Table of work function and density of states near the Fermi level across films with (11-20) faces

For 14 films with (11-20) faces we calculated the work function and density of states near the Fermi level with r2SCAN, using VASP 6.6.1. The results are collected in the table below. The structures used here were first relaxed with PBE. The tabulated values were then calculated on those fixed structures.

| crystal | crystal structure | film | work function (eV) | DOS within 0.2 eV of the Fermi level (states/eV per atom) |
|---|---|---|---|---|
| TaSiC2(11-20) | R3m | 8.0 Å | 4.152 | 0.22 |
| Zr3NbC4(11-20) | R-3m | 8.2 Å | 3.378 | 0.28 |
| MgB2(11-20) | P6/mmm | 6.2 Å | 4.340 | 0.30 |
| VB2(11-20) | – | 8 Å, V at the surface | 5.237 | 0.33 |
| Ba2Ca3Al5Si5(11-20) | – | 10 Å, Ba at the surface | 3.124 | 0.38 |
| Hf2Ti2CN3(11-20) | R-3m | 4.7 Å | 3.353 | 0.49 |
| NbN(11-20) | WC type | 7.4 Å | 4.128 | 0.52 |
| ZrWC(11-20) | P3m1 | 7.9 Å | 3.292 | 0.64 |
| ZrAl(11-20) | WC type | 7.7 Å | 3.102 | 0.72 |
| Zr(11-20) | hcp | 9.7 Å | 3.066 | 0.81 |
| Hf(11-20) | hcp | 4.8 Å | 3.387 | 0.84 |
| TaNbP2(11-20) | P-6m2 | 5.0 Å | 4.417 | 0.88 |
| NaCuAs(11-20) | P6_3/mmc | 6.1 Å | 4.319 | 1.20 |
| PdPt(11-20) | R-3m | 5.6 Å | 5.295 | 1.79 |

The largest work function in the table belongs to PdPt(11-20), and the smallest work function belongs to Zr(11-20). No clear trend links density of states near the Fermi level to work function in this set of crystals. Averaged over the 4 crystals that contain zirconium, the work function is 3.209 eV, compared with 4.175 eV for the remaining crystals.